# Band gap and ionisation energy for a set of films with (11-20) faces that contain selenium

Using LDA as implemented in CP2K, the band gap and ionisation energy of 12 films with (11-20) faces that contain selenium were calculated. The results are shown below. Structural relaxation had been done earlier, with PBEsol.

```
crystal             crystal structure    film  band gap (eV)  ionisation energy (eV)
MgCdSeS(11-20)                    R3m   8.3 Å           2.02                    6.18
Zn3Cd2Se2S3(11-20)                R3m   4.0 Å           2.47                    6.11
Zn3Cd2SeS4(11-20)                 R3m   4.0 Å           2.31                    6.09
ZnCd3Se4(11-20)                  P3m1   4.2 Å           2.30                    6.06
MgZnSe2(11-20)                    R3m  12.2 Å           1.95                    5.99
Zn2SeS(11-20)                     R3m   3.9 Å           2.67                    5.97
Zn4CdSe5(11-20)                   R3m   4.0 Å           2.29                    5.86
ZnHg4Te4Se(11-20)                 R3m   4.5 Å           1.55                    5.29
MnZnSe2(11-20)                   P3m1   6.1 Å           0.42                    5.04
Pb5TeSe4(11-20)                  R-3m   8.7 Å           0.90                    4.98
MnHgTeSe(11-20)                  P3m1   8.8 Å           0.19                    4.95
Pb5Se2S3(11-20)                  R-3m   8.5 Å           1.03                    4.84
```

As a rule, though with some exceptions, the crystals with the higher ionisation energies also have the larger band gaps. For MgCdSeS(11-20) (ionisation energy 6.18 eV, band gap 2.02 eV) and Zn2SeS(11-20) (ionisation energy 5.97 eV, band gap 2.67 eV), the tendency fails: the higher ionisation energy belongs to MgCdSeS(11-20), yet its band gap is smaller. The band gap is largest for Zn2SeS(11-20) and smallest for MnHgTeSe(11-20), with values of 2.67 eV and 0.19 eV. For the 3 crystals in the table that contain tellurium, the mean band gap comes to 0.88 eV. The remaining crystals have a mean of 1.94 eV.